Change in volume per atom and density of states near the Fermi level of point defects in crystals that contain lanthanum

Here we have calculated the change in volume per atom and density of states near the Fermi level for 9 point defects in crystals that contain lanthanum, using PBE as the method and SIESTA as the program, and collected the results in a table.

| crystal | crystal structure | defect | change in volume (%) | DOS within 0.4 eV of the Fermi level (states/eV per atom) |
|---|---|---|---|---|
| LaAuSn | P6_3mc | 25% Li, +1.2% biaxial strain in the (0001) plane | 0.1 | 0.2 |
| LaZn2AlAs | P4/nmm | 25% Cd | 4.0 | 0.3 |
| LaCu2Sn2 | P4/nmm | 12.5% Sb | -0.2 | 0.3 |
| LaZr3Si4 | Pm | 16.7% Nb, −0.75% biaxial strain in the (001) plane | -1.3 | 0.4 |
| LaYAl4 | F-43m | Zr-doped, cell of 24 atoms | -3.1 | 0.5 |
| La2AuPt | Amm2 | 25% Sr | 0.8 | 0.7 |
| LaCo2Ge2 | I4/mmm | 25% Bi | 8.8 | 0.9 |
| LaY2 | P-6m2 | 6.25% Ca | 0.7 | 1.7 |
| La | hcp | 6.25% Y, +0.8% biaxial strain in the (0001) plane | -0.2 | 1.8 |

If we compare the change in volume per atom with the density of states near the Fermi level, no clear pattern appears in these data. If we sort the table by change in volume per atom, LaCo2Ge2 with 25% Bi comes out on top with 8.8 %, and Zr-doped LaYAl4 sits at the bottom with -3.1 %.